This data set lists the mean nearest-neighbour distance and energy above the bulk of 10 sheets that contain tellurium, all calculated with MACE-MPA-0+D3(BJ) in MACE 0.3.16.

```json
[
  {"crystal": "Bi2TeSe2", "form": "single layer", "mean nearest-neighbour distance (Å)": 2.9491, "energy above the bulk (J/m²)": 0.39},
  {"crystal": "InBi2SbTe6", "form": "2 layers", "mean nearest-neighbour distance (Å)": 3.0041, "energy above the bulk (J/m²)": 0.49},
  {"crystal": "Bi2Sb2Te3Se3", "form": "single layer", "mean nearest-neighbour distance (Å)": 2.9242, "energy above the bulk (J/m²)": 0.43},
  {"crystal": "Sb4Te5Se", "form": "single layer", "mean nearest-neighbour distance (Å)": 2.9943, "energy above the bulk (J/m²)": 0.48},
  {"crystal": "Ga4TeSeS2", "form": "single layer", "mean nearest-neighbour distance (Å)": 2.4396, "energy above the bulk (J/m²)": 0.31},
  {"crystal": "WMoTeSe3", "form": "2 layers", "mean nearest-neighbour distance (Å)": 2.5640, "energy above the bulk (J/m²)": 0.56},
  {"crystal": "Sc2Sb2Te5Se", "form": "single layer", "mean nearest-neighbour distance (Å)": 2.8938, "energy above the bulk (J/m²)": 0.49},
  {"crystal": "Bi3SbTe5Se", "form": "single layer", "mean nearest-neighbour distance (Å)": 3.0013, "energy above the bulk (J/m²)": 0.45},
  {"crystal": "Ga2TeSe", "form": "4 layers", "mean nearest-neighbour distance (Å)": 2.5049, "energy above the bulk (J/m²)": 0.37},
  {"crystal": "MoTeS", "form": "2 layers", "mean nearest-neighbour distance (Å)": 2.5075, "energy above the bulk (J/m²)": 0.53}
]
```

In this table, the energy above the bulk and the mean nearest-neighbour distance show no clear relation to each other. The mean nearest-neighbour distance ranges from 2.4396 Å for Ga4TeSeS2 to 3.0041 Å for InBi2SbTe6.